The table lists the formation energy, density, effective hole mass and band gap of 11 crystals of space group Cmmm, as calculated with PBEsol in VASP 6.6.1. Some of these crystals are hypothetical, and calculations of this kind do not show whether all of them can be made.

```
crystal        formation energy (eV/atom)  density (g/cm³)  hole mass (mₑ)  band gap (eV)
Cs2SnPbBr3Cl3                      −1.441             4.21            0.09            0.7
Nb2O5                              −2.745             4.60            2.03            1.5
Mg5ZnSe6                           −1.114             4.59            0.47            0.6
HfGe2SnO8                          −2.178             7.26            1.51            1.8
MgBeC4                              0.679             2.04            1.49            1.8
TlBiI4                             −0.643             5.54            0.41            0.8
YScInN3                            −1.215             6.30            0.38            0.5
Mg2AlTlI8                          −0.903             4.89            0.47            0.4
Si3SnO8                            −2.455             5.16            1.34            3.3
CsInI4                             −0.956             4.20            2.27            1.1
BiSbO4                             −1.360             7.64            0.68            0.9
```

The effective hole mass ranges from 0.09 mₑ for Cs2SnPbBr3Cl3 to 2.27 mₑ for CsInI4. The band gap mostly increases along with the effective hole mass. An exception is CsInI4: its effective hole mass is larger than that of Si3SnO8 (2.27 mₑ against 1.34 mₑ), yet its band gap is smaller (1.1 eV against 3.3 eV).